Calculated maximum gap near the Fermi level and defect formation energy of point defects in crystals that contain selenium

This report covers 10 point defects in crystals that contain selenium. Their maximum gap near the Fermi level and defect formation energy were obtained from PBEsol calculations carried out in VASP 6.6.1 and are given in the following table.

```
crystal      crystal structure                                                             defect  max. gap near the Fermi level (eV)  defect formation energy (eV)
Cd3SeS2                     Cm                         Cd vacancy (site 5 of 6), cell of 35 atoms                                 1.0                         3.687
GaCu2BSe4                  I-4                                   O interstitial, cell of 33 atoms                                 1.0                        -1.240
ZnHgSeSO8                   Pm                          O vacancy (site 6 of 6), cell of 23 atoms                                 1.8                         0.989
ZnSe               zinc blende                                Zn-on-Se antisite, cell of 32 atoms                                 1.2                         3.270
ZrHf2Se3S3                   –  Zr-on-Hf antisite (next to 5 S and 1 Se), sheet, cell of 27 atoms                                 0.6                         0.057
ZnCd2SeS2                I-4m2                                       Se vacancy, cell of 29 atoms                                 1.1                         2.373
MgZn5Te3Se3               P3m1                                  Se interstitial, cell of 37 atoms                                 0.6                         0.764
Sn3Se4S2                     –         Sn vacancy (next to 1 S and 5 Se), sheet, cell of 26 atoms                                 0.6                         2.432
WSeS                         –                          S-on-Se antisite, sheet, cell of 36 atoms                                 1.8                        -0.544
Zn2SeS                    P3m1                                  Zn interstitial, cell of 37 atoms                                 0.9                         2.653
```

Within this set of crystals, the maximum gap near the Fermi level gives no reliable indication of the defect formation energy.

Each defect is taken to be neutral, and its energy refers to exchange of atoms with the pure elements.